The table below lists 15 films with (010) faces with their minimum direct gap and electron affinity. All of these values come from PBE calculations run in GPAW.

```
crystal          crystal structure             film  minimum direct gap (eV)  electron affinity (eV)
SiGe2C3(010)                    Cm            6.4 Å                     0.59                   4.412
SiGe2Sn3C6(010)                 Cm           15.3 Å                     0.65                   4.508
Ge2SnTe2Se(010)                 Cm            8.5 Å                     0.79                   3.970
As2Te2S(010)                  C2/m            7.7 Å                     0.79                   4.327
In4SbAsP2(010)                  Cm            6.6 Å                     0.79                   4.424
Y2Sc3AlN6(010)                C2/m            9.7 Å                     0.79                   2.010
Ge2SnTe2S(010)                  Cm            4.2 Å                     1.13                   3.846
BeCd2Se2S(010)                Imm2            6.1 Å                     1.35                   3.827
Sc3In2N5(010)                 Immm            4.6 Å                     1.42                   2.563
Si4GeSn(010)                  Imm2  4.0 Å, H-capped                     1.53                   3.277
Mg2CdHgTe4(010)                 Cm            7.0 Å                     1.66                   3.744
Al2GaAsP2(010)                Imm2           11.7 Å                     1.71                   4.230
Zn6Se5S(010)                    Cm            6.0 Å                     2.02                   3.775
Na2LaLuS4(010)                C2/m           10.1 Å                     2.11                   2.601
LaYO3(010)                  P2_1/m            7.6 Å                     3.08                   1.388
```

The electron affinity is largest for SiGe2Sn3C6(010) (4.508 eV) and smallest for LaYO3(010) (1.388 eV). The electron affinity and the minimum direct gap mostly pull in opposite directions here. Where the electron affinity is larger, the minimum direct gap is usually smaller. Al2GaAsP2(010) and Y2Sc3AlN6(010) go against the trend. Al2GaAsP2(010) has the larger electron affinity of the two (4.230 eV versus 2.010 eV), but its minimum direct gap of 1.71 eV is larger than the 0.79 eV we get for Y2Sc3AlN6(010).